## Calculated volume per atom and density of crystals of space group P6_3/mmc

Using GPAW and PBEsol, we calculated the volume per atom and density for 12 crystals of space group P6_3/mmc, and the table shows the results.

| crystal | volume per atom (Å³) | density (g/cm³) |
|---|---|---|
| BaTaTe3 | 30.85 | 7.546 |
| CoIrGe | 12.64 | 14.182 |
| Rb3As | 41.85 | 3.286 |
| YGaO3 | 12.42 | 5.524 |
| ScWC2 | 10.86 | 9.661 |
| NbAs | 17.31 | 8.049 |
| Nb2GeC | 14.02 | 8.009 |
| MgTl3 | 26.21 | 10.095 |
| SrTaTe3 | 29.93 | 7.228 |
| InAu2 | 18.66 | 15.095 |
| VBe2 | 9.58 | 3.985 |
| Zr2InN | 16.97 | 7.617 |

In this table, density and volume per atom show no clear connection. The density of a crystal is its mean atomic mass divided by its volume per atom. For a mass in u and a volume in Å³, multiply by 1.6605 to express this in g/cm³.